Calculated defect formation energy, outward shift of the neighbours, density of states near the Fermi level and maximum shift of a host atom for boron vacancies

Values of defect formation energy, outward shift of the neighbours, density of states near the Fermi level and maximum shift of a host atom for 9 boron vacancies. They were calculated in the unnamed plane-wave code with PBE.

| crystal | crystal structure | defect | defect formation energy (eV) | mean outward shift of neighbours (Å) | DOS within 0.4 eV of the Fermi level (states/eV per atom) | max. shift of a host atom (Å) |
|---|---|---|---|---|---|---|
| GaB6As | C2 | B vacancy (site 3 of 12), cell of 31 atoms | 2.04 | 0.0 | 0.11 | 0.324 |
| LaB5C | P4mm | B vacancy (1-fold site), cell of 55 atoms | 0.89 | 0.1 | 0.19 | 0.164 |
| Al2RuB6 | R-3m | B vacancy, cell of 35 atoms | −0.02 | 0.1 | 0.25 | 0.635 |
| WB | I4_1/amd | B vacancy, cell of 31 atoms | −0.33 | 0.0 | 0.34 | 0.036 |
| Mg6Zn2BN | P4/mmm | B vacancy, cell of 39 atoms | −1.60 | 0.0 | 0.35 | 0.140 |
| LaLuRh6B4 | P6/mmm | B vacancy (site 2 of 2), cell of 35 atoms | 0.69 | 0.1 | 0.40 | 0.131 |
| TiMn2B6 | R-3m | B vacancy, cell of 35 atoms | 0.89 | 0.0 | 0.41 | 0.071 |
| Fe2WB3 | Amm2 | B vacancy (site 2 of 4), cell of 35 atoms | 0.81 | 0.0 | 0.62 | 0.058 |
| FeCoB2 | Pmn2_1 | B vacancy (site 2 of 2), cell of 31 atoms | 1.38 | 0.0 | 0.70 | 0.111 |

A larger maximum shift of a host atom mostly goes with a lower density of states near the Fermi level in this table. An example that breaks the trend is the B vacancy in FeCoB2, whose maximum shift of a host atom of 0.111 Å is larger than the 0.036 Å of the B vacancy in WB, but whose density of states near the Fermi level of 0.70 states/eV per atom is higher than the 0.34 states/eV per atom of the B vacancy in WB. For density of states near the Fermi level, the top value is 0.70 states/eV per atom, for the B vacancy in FeCoB2. The bottom value is 0.11 states/eV per atom, for the B vacancy in GaB6As. Defects: neutral. Reference for exchanged atoms: the pure elements.